We calculated the band gap and effective hole mass of 10 crystals of four elements with PW91, using SIESTA. The results are shown in the table below. The atomic positions and cell shapes come from an earlier relaxation with PBEsol.

```
crystal      structure  band gap (eV)  hole mass (mₑ)
TiSiSn2O8         P3m1          2.886            2.77
GaInB2N4           I-4          2.847            1.11
Sc2GaInO6        P-3m1          2.215            0.70
Sc2Al3Ga2N7         Cm          2.064            0.53
ScZnInO4           R3m          2.001            0.85
KMnAgS2          I-4m2          0.835            1.65
ScAlGaN3          I4mm          0.786            0.33
YSc2InN4          Cccm          0.746            0.36
Hf2NiPtSn2         R3m          0.624            0.56
Na2Zn2SiSe        P4mm          0.363            0.25
```

- The band gap and the effective hole mass tend to go together here. In most cases, a crystal whose band gap is larger also has an effective hole mass that is larger, although there can be exceptions.
- We can see an exception when we compare Sc2GaInO6 with KMnAgS2. Sc2GaInO6 has the larger band gap (2.215 eV against 0.835 eV), and yet its effective hole mass of 0.70 mₑ is smaller than the 1.65 mₑ of KMnAgS2.
- We find another exception in ScAlGaN3 and Hf2NiPtSn2. Although the band gap is larger for ScAlGaN3 (0.786 eV) than for Hf2NiPtSn2 (0.624 eV), the effective hole mass of ScAlGaN3, 0.33 mₑ, is smaller than that of Hf2NiPtSn2, which is 0.56 mₑ.
- Of all the crystals in the table, TiSiSn2O8 has the largest band gap, at 2.886 eV, and Na2Zn2SiSe has the smallest band gap, at 0.363 eV.

These results say nothing about whether each crystal can be made in practice. A few of them exist only on paper.